Distance to the site's neighbours and change in volume per atom for a set of point defects in crystals that contain zirconium

The data cover 9 point defects in crystals that contain zirconium. For each one the table gives the distance to the site's neighbours and change in volume per atom. We calculated them with PBEsol, using Quantum ESPRESSO.

```
crystal    crystal structure                      defect  mean distance to neighbours (Å)  change in volume (%)
ZrSiC2                  P3m1                     11.1% V                            1.931                 -2.15
ZrN                rock salt   W-doped, cell of 32 atoms                            2.251                 -1.19
Ba2ZrHfO6             P4/mmm  Cl-doped, cell of 30 atoms                            2.474                  3.47
Ba3Zr2O7              I4/mmm                    7.14% Cl                            2.522                  3.65
Zr2Fe                 I4/mcm                      25% Mn                            2.708                  0.26
ZrSiSe                P4/nmm   I-doped, cell of 24 atoms                            2.934                  7.87
Zr2V3Fe                 R-3m                      25% Sc                            2.997                 -0.47
ZrV2             cubic Laves  Sc-doped, cell of 24 atoms                            3.054                  0.13
ZrMo2            cubic Laves                    12.5% Hf                            3.148                 -0.24
```

Among these crystals, the change in volume per atom of I-doped ZrSiSe is largest, at 7.87 %. The change in volume per atom of ZrSiC2 with 11.1% V is smallest, at -2.15 %. Knowing the change in volume per atom of a crystal here does not help predict its distance to the site's neighbours.